**Table of maximum atomic spin moment, formation energy and volume per atom for crystals of space group P6_3/mmc that contain copper**

This section reports the maximum atomic spin moment, formation energy and volume per atom of 10 crystals of space group P6_3/mmc that contain copper. The values were calculated with VASP 6.6.1, using PBE+U. The column of mean atomic mass is given for reference and follows from the formula alone.

```
crystal,max. spin moment of an atom (μB),formation energy (eV/atom),volume per atom (Å³),mean atomic mass (u)
Ni2CuAgO4,1.55,-0.91,11.53,44.1
Mn2CuAgO4,4.15,-1.46,12.68,43.2
EuZn2Cu9,6.71,-0.03,14.65,71.2
GdCu8Au2Ru,6.91,-0.05,14.74,96.7
GdMg2Cu9,6.93,-0.17,14.93,64.8
EuMg2Cu9,6.71,-0.12,15.27,64.4
GdCu3P3,6.89,-0.37,17.46,63.0
Gd3InCu8,7.03,-0.17,17.58,91.2
Gd2Ga3Cu,7.05,-0.47,19.54,97.9
EuIn2Cd2Cu4,6.73,-0.02,20.89,95.6
```

- The maximum atomic spin moments roughly follow the volumes per atom, with the larger maximum atomic spin moments found mostly among the crystals of larger volume per atom.
- This does not hold for EuIn2Cd2Cu4 compared with GdMg2Cu9. With a larger volume per atom, 20.89 Å³ versus 14.93 Å³, EuIn2Cd2Cu4 nonetheless has a smaller maximum atomic spin moment, 6.73 μB versus 6.93 μB.
- Of the crystals listed, EuIn2Cd2Cu4 has the largest volume per atom, 20.89 Å³, and Ni2CuAgO4 has the smallest volume per atom, 11.53 Å³.